A table of volume per atom and density for crystals that contain boron

Using CP2K with LDA, I calculated the volume per atom and density of 17 crystals that contain boron, and these are the values. Unlike the other columns, the mean atomic mass follows directly from the formula.

\begin{tabular}{lrrrr}
\hline
crystal & structure & mean atomic mass (u) & volume per atom (Å³) & density (g/cm³) \\
\hline
Al2GaB3Sb6 & P3m1 & 73.9 & 22.53 & 5.4 \\
InBSbAs & Pmm2 & 80.6 & 22.12 & 6.0 \\
In3BSb2N2 & Pm & 78.4 & 20.17 & 6.4 \\
Sc3PbB & Pm-3m & 70.6 & 19.09 & 6.1 \\
Al6GaBP8 & P1 & 30.6 & 18.73 & 2.7 \\
InB2P3 & Cmcm & 38.2 & 17.95 & 3.5 \\
BP & R3m & 20.9 & 15.38 & 2.3 \\
Al2GaB3P3N3 & P-62m & 24.3 & 14.26 & 2.8 \\
Al3BP2N2 & P-4m2 & 22.7 & 12.52 & 3.0 \\
GaBAsN & R3m & 42.4 & 12.42 & 5.7 \\
InB3As2N2 & R3m & 40.6 & 11.97 & 5.6 \\
BAsN2 & R3m & 28.4 & 11.85 & 4.0 \\
GaInBN3 & Imm2 & 39.6 & 10.29 & 6.4 \\
CaB6 & Pm-3m & 15.0 & 9.79 & 2.5 \\
AlB2PN2 & P3m1 & 17.9 & 9.28 & 3.2 \\
Al3BN4 & P3m1 & 18.5 & 9.09 & 3.4 \\
B4AsPN2 & R3m & 22.1 & 8.95 & 4.1 \\
\hline
\end{tabular}

The volume per atom ranges from 8.95 Å³ for B4AsPN2 to 22.53 Å³ for Al2GaB3Sb6. The mean atomic mass and the volume per atom tend to go together: a higher mean atomic mass mostly comes with a larger volume per atom. Compared with BP, GaInBN3 has a higher mean atomic mass (39.6 u against 20.9 u) and still a volume per atom that is smaller (10.29 Å³ against 15.38 Å³). GaBAsN and Al6GaBP8 are a further exception: GaBAsN has the higher mean atomic mass (42.4 u against 30.6 u), yet its volume per atom is smaller than that of Al6GaBP8 (12.42 Å³ against 18.73 Å³). For the 3 crystals that contain antimony, the volume per atom averages 21.61 Å³, while the others average 12.97 Å³.